Calculated Fermi velocity and density of states near the Fermi level for crystals of two elements

Here are 10 crystals of two elements with their Fermi velocity and density of states near the Fermi level. The values come from r2SCAN calculations run in GPAW 26.7.0. For the geometries, I used structures that had already been relaxed with PBE, a different method. The mean atomic mass is taken from the formula, not from any of the calculations.

```
crystal,mean Fermi velocity (×10⁵ m/s),DOS within 0.2 eV of the Fermi level (states/eV per atom),mean atomic mass (u)
Pt2Si (I4/mmm),11.1,0.240,139.4
Au2Pd (I4/mmm),8.4,0.365,166.8
CuPt (R-3m),7.9,0.402,129.3
WMo (Imma),7.7,0.480,139.9
TiGa3 (I4/mmm),5.9,0.345,64.3
AlRu (CsCl type),5.7,0.773,64.0
ZrAs (NiAs type),4.6,0.542,83.1
TiCo (CsCl type),4.2,0.592,53.4
TiW (R-3m),3.9,1.401,115.9
FePd (NiAs type),3.4,0.866,81.1
```

At the top end for density of states near the Fermi level is TiW with 1.401 states/eV per atom. At the bottom is Pt2Si with 0.240 states/eV per atom. Broadly, the crystals with a higher Fermi velocity are the ones with a lower density of states near the Fermi level, though there are exceptions. CuPt and TiGa3 go against it. The Fermi velocity of CuPt is higher than that of TiGa3 (7.9 ×10⁵ m/s and 5.9 ×10⁵ m/s), but the density of states near the Fermi level of CuPt is higher: 0.402 states/eV per atom compared with 0.345 states/eV per atom.